Films that contain iron: density of states near the Fermi level, work function and maximum atomic spin moment

Each row of the table is one of 19 films that contain iron. The columns give the density of states near the Fermi level, work function and maximum atomic spin moment from PBE calculations. VASP 6.6.1 was used for all of them. These calculations use structures that were relaxed with PBEsol.

```
crystal         crystal structure                     film  DOS within 0.2 eV of the Fermi level (states/eV per atom)  work function (eV)  max. spin moment of an atom (μB)
RbFe2As2(101)              I4/mmm                    7.2 Å                                                       0.75                3.72                              2.20
Fe2O3(0001)                  R-3c                    8.8 Å                                                       0.76                3.76                              3.45
CsFe2As2(101)              I4/mmm                    3.6 Å                                                       0.68                4.02                              2.13
FeF2(001)                  rutile                    4.2 Å                                                       0.71                4.20                              3.78
NbFeCoSi(110)               F-43m                    6.2 Å                                                       0.86                4.29                              0.11
KFe2As2(101)               I4/mmm                    3.6 Å                                                       0.63                4.32                              2.14
InFe2Sb(100)                 P2_1                   10.0 Å                                                       0.74                4.32                              2.36
Fe3NiB2(110)                 Fmm2                    7.2 Å                                                       0.67                4.43                              2.65
AlFe2Rh(110)                    –   8 Å, Rh at the surface                                                       1.07                4.59                              2.96
Fe2CoPd(110)               P4/mmm                    3.8 Å                                                       0.92                4.62                              2.92
Ga2Fe3Ru3(110)                  –   8 Å, Ru at the surface                                                       0.99                4.67                              2.27
GaFe3(110)                      –   8 Å, Fe at the surface                                                       0.92                4.68                              2.51
AlFe(110)               CsCl type                    6.0 Å                                                       1.26                4.71                              1.83
FeB(001)                     Pnma                    7.9 Å                                                       0.65                4.72                              1.90
FeRh(110)               CsCl type                   12.6 Å                                                       0.92                4.79                              3.19
AlFe3(111)             Cu3Au type                    8.3 Å                                                       0.97                4.81                              2.33
FeNi(101)                       –  10 Å, Fe at the surface                                                       0.87                4.94                              2.75
Fe3Co5Pd2(110)                  –  10 Å, Pd at the surface                                                       0.86                4.96                              2.69
FeNi3(111)                      –   8 Å, Ni at the surface                                                       0.83                5.05                              2.91
```

FeF2(001) has the largest maximum atomic spin moment here, 3.78 μB. NbFeCoSi(110) has the smallest, 0.11 μB. In this table, knowing the maximum atomic spin moment of a crystal tells us little about its density of states near the Fermi level. Consider the 3 crystals that contain cobalt. Their maximum atomic spin moment averages 1.91 μB. For all other crystals, the average is 2.58 μB.